Using CP2K 2026.2 with PBE, the density of states near the Fermi level, density, volume per atom and formation energy were calculated for 9 crystals of three elements, and the results are collected below.

```
crystal,DOS within 0.2 eV of the Fermi level (states/eV per atom),density (g/cm³),volume per atom (Å³),formation energy (eV/atom)
Ti4Cu3Ir (P4/mmm),1.20,8.107,14.7,-0.2842
TaNbW (P3m1),0.98,14.092,18.0,0.3334
Cr3Mo3Sn2 (R32),0.86,9.097,15.5,0.2672
TaBiS2 (R-3m),0.69,9.049,20.8,-0.0034
Hf3Nb2C5 (I4/mmm),0.27,10.819,12.0,-0.8877
RuWO5 (Amm2),0.25,6.615,13.1,-1.6274
MgSi2B2 (Pnnm),0.24,2.415,14.0,0.1890
Pt6SiGe2 (P-62m),0.22,15.979,15.5,-0.4086
GeSn3C2 (P3m1),0.17,6.020,20.8,0.8089
```

A larger volume per atom is, for the most part, accompanied by a higher formation energy. The tendency does not hold for Pt6SiGe2 compared with MgSi2B2. Although the volume per atom of Pt6SiGe2 is larger, 15.5 Å³ as opposed to 14.0 Å³, its formation energy of -0.4086 eV/atom is lower than the 0.1890 eV/atom of MgSi2B2. TaBiS2 and Cr3Mo3Sn2 also do not follow the trend. The volume per atom is larger for TaBiS2 (20.8 Å³) than for Cr3Mo3Sn2 (15.5 Å³), while the formation energy of TaBiS2 (-0.0034 eV/atom) is lower than that of Cr3Mo3Sn2 (0.2672 eV/atom).